Table of electron affinity, band gap and ionisation energy for sheets that contain sulfur

We computed the electron affinity, band gap and ionisation energy of 8 sheets that contain sulfur with optB88-vdW in SIESTA. The values are listed below. The geometries entering these calculations come from a prior relaxation with PBE+D3(BJ).

```
crystal,form,electron affinity (eV),band gap (eV),ionisation energy (eV)
ZrSnS4,single layer,6.4,0.2,6.6
Zr3HfS8,single layer,5.4,1.1,6.4
HfS3,single layer,4.9,1.1,6.0
SnP2S6,single layer,4.9,1.2,6.2
SnS2,single layer,5.4,1.5,6.9
MoSeS,single layer,4.2,1.6,5.8
WMo2S6,single layer,4.4,1.7,6.1
GaS,2 layers,3.9,2.2,6.1
```

The largest band gap in the table belongs to GaS, with 2.2 eV, and the smallest band gap to ZrSnS4, with 0.2 eV. In most cases, a larger band gap goes together with a smaller electron affinity. SnS2 is an exception to this trend: its band gap is larger than that of HfS3 (1.5 eV against 1.1 eV), yet its electron affinity is larger (5.4 eV against 4.9 eV). Averaged over the 3 crystals that contain tin, the band gap is 1.0 eV. For the others, the mean is 1.5 eV.